This entry lists 14 films with (010) faces together with their work function, density of states near the Fermi level and surface energy, which I obtained from PBEsol calculations in GPAW.

| crystal | crystal structure | film | work function (eV) | DOS within 0.2 eV of the Fermi level (states/eV per atom) | surface energy (J/m²) |
|---|---|---|---|---|---|
| IrWO5(010) | Amm2 | 9.8 Å | 5.2 | 0.268 | 0.872 |
| FeNiB2(010) | P2_1/m | 6.0 Å | 5.2 | 0.615 | 3.256 |
| CoNiB2(010) | Amm2 | 8.6 Å | 5.1 | 0.512 | 3.143 |
| RuWP2(010) | Pmn2_1 | 11.6 Å | 4.9 | 0.645 | 2.385 |
| NbWMo2(010) | Cmmm | 9.0 Å | 4.7 | 0.767 | 3.074 |
| TiNbMo2(010) | Imm2 | 6.6 Å | 4.6 | 1.325 | 2.750 |
| TaWMoP3(010) | Amm2 | 9.7 Å | 4.5 | 0.657 | 2.719 |
| AlCuAg(010) | Imm2 | 6.3 Å | 4.2 | 0.295 | 1.502 |
| Mo2C(010) | Pbcn | 12.0 Å | 4.2 | 0.624 | 3.369 |
| Zr2SiC(010) | Pmc2_1 | 10.1 Å | 3.9 | 0.474 | 2.229 |
| ZrTiC2(010) | Pmmn | 9.6 Å | 3.8 | 0.208 | 2.538 |
| Ca2CuO3(010) | Immm | 5.7 Å | 3.8 | 0.330 | 1.305 |
| SrScSi2Sn2(010) | Amm2 | 6.4 Å | 3.6 | 0.553 | 0.748 |
| HfTaSi(010) | Ima2 | 6.3 Å | 3.5 | 1.015 | 3.192 |

There is no clear tendency linking the surface energy to the work function among these crystals. Mean work function: 3.7 eV over the 3 crystals that contain silicon, 4.6 eV over the rest.